For 10 crystals that contain silver, the density and density of states near the Fermi level listed here were obtained from calculations with PBEsol, carried out in VASP 6.6.1. The values of mean atomic mass are taken from the formula of each crystal and were not calculated.

| crystal | structure | density (g/cm³) | DOS within 0.2 eV of the Fermi level (states/eV per atom) | mean atomic mass (u) |
|---|---|---|---|---|
| AgPtW2 | Pmm2 | 18.1 | 0.5 | 167.66 |
| HfAgGe | I4/mmm | 11.3 | 0.3 | 119.66 |
| AgInTe2 | P4/mmm | 7.6 | 0.4 | 119.47 |
| HfTiAg | I4mm | 10.2 | 0.5 | 111.41 |
| Ag5Sb | R32 | 10.2 | 0.3 | 110.19 |
| CaAg4SbP | R3m | 7.5 | 0.2 | 89.18 |
| Mg3InAg4 | R-3m | 7.1 | 0.2 | 77.40 |
| Co2Ag | I4/mcm | 9.1 | 1.0 | 75.25 |
| Al2NiCu4Ag | Pm | 7.9 | 0.4 | 59.34 |
| Sr2CrAgO4 | P4/mmm | 5.9 | 0.3 | 49.89 |

The density ranges from 5.9 g/cm³ for Sr2CrAgO4 to 18.1 g/cm³ for AgPtW2. Taken as a whole, the table shows a higher density for crystals whose mean atomic mass is higher.

The tendency does not hold for AgInTe2 and Ag5Sb. With a mean atomic mass of 119.47 u, AgInTe2 lies above Ag5Sb at 110.19 u, yet the density of AgInTe2 is lower, with 7.6 g/cm³ against 10.2 g/cm³. AgInTe2 is less dense than Ag5Sb despite its heavier atoms. The reason is the larger space each atom occupies in AgInTe2, 26.177 Å³ as opposed to 17.896 Å³.

Some of these crystals exist only on paper, and calculations of this type do not indicate whether all of them can be produced.